This memo covers 11 crystals that contain lithium. Their density and mean nearest-neighbour distance were calculated with UPET 0.3.1 using PET-OMat-S+D3(BJ), and the results are tabulated below. The mean atomic mass is not a calculated result: it follows directly from the chemical formula.

```
crystal,mean atomic mass (u),density (g/cm³),mean nearest-neighbour distance (Å)
Na2LiSb (Heusler),43.7,3.15,3.11
RbLiSe (P4/nmm),57.1,3.73,2.89
K3LiGe4 (Pnma),51.8,3.03,2.89
Li2Sc2Te3Se (R3m),70.7,3.95,2.66
Li2BrCl (P4/mmm),32.3,3.03,2.60
LiGeBSe4 (I-4),58.0,4.39,2.18
NaLiMg2F6 (Amm2),19.3,3.02,2.02
Cs2Li2SiO4 (P-1),41.3,4.30,2.00
Li2TaNbO6 (I4mm),38.4,5.03,1.94
SrLi2SiO4 (P3_121),24.2,3.57,1.83
LiSiNO (Pca2_1),16.3,2.78,1.71
```

For mean nearest-neighbour distance, the extremes are Na2LiSb at 3.11 Å and LiSiNO at 1.71 Å, the former being the largest and the latter the smallest in the table. The data suggest that the mean atomic mass is generally higher for crystals with a larger mean nearest-neighbour distance.

Compare Na2LiSb with Li2Sc2Te3Se: mean nearest-neighbour distance 3.11 Å against 2.66 Å, mean atomic mass 43.7 u against 70.7 u. Here the larger mean nearest-neighbour distance comes with a lower mean atomic mass, contrary to the tendency. The comparison of K3LiGe4 with LiGeBSe4 also runs counter to the pattern. The mean nearest-neighbour distance is larger for K3LiGe4 (2.89 Å against 2.18 Å), whereas the mean atomic mass of K3LiGe4 is lower (51.8 u against 58.0 u). Although the mean nearest-neighbour distance of NaLiMg2F6 (2.02 Å) is close to that of Cs2Li2SiO4 (2.00 Å), their mean atomic masses differ markedly: 19.3 u against 41.3 u. The calculations do not indicate which of these crystals can be made. Some have so far been described only on paper.